Crystals that contain chromium: transverse speed of sound and formation energy

This table holds 9 crystals that contain chromium. For each one it gives the transverse speed of sound and formation energy, as calculated with PET-OMat-S in UPET 0.3.1.

| crystal | transverse speed of sound (km/s) | formation energy (eV/atom) |
|---|---|---|
| V3Cr2N5 (C2/m) | 4.3 | -0.8001 |
| VCrN2 (P6_3/mmc) | 6.1 | -0.9036 |
| Cr6GeSn (P-6m2) | 3.0 | 0.1866 |
| MnCr5 (Cmmm) | 3.9 | 0.0067 |
| Ti2NbVCr2N6 (P3m1) | 4.4 | -1.0631 |
| CrGaP (P-62m) | 2.6 | -0.0552 |
| CrCu5 (Cmmm) | 2.4 | 0.1525 |
| Cr3Sn (P6_3/mmc) | 2.7 | 0.2562 |
| Ta3V2CrC6 (P-6) | 3.3 | -0.0260 |

The formation energy ranges from -1.0631 eV/atom for Ti2NbVCr2N6 to 0.2562 eV/atom for Cr3Sn. The table shows a trend. When the formation energy is higher, the transverse speed of sound is mostly lower. Among the departures from this tendency is Cr6GeSn. Its formation energy of 0.1866 eV/atom exceeds the -0.0552 eV/atom of CrGaP, whereas its transverse speed of sound (3.0 km/s) is higher than the 2.6 km/s found for CrGaP. The mean formation energy is -0.9223 eV/atom for the 3 crystals that contain nitrogen, and 0.0868 eV/atom for the rest.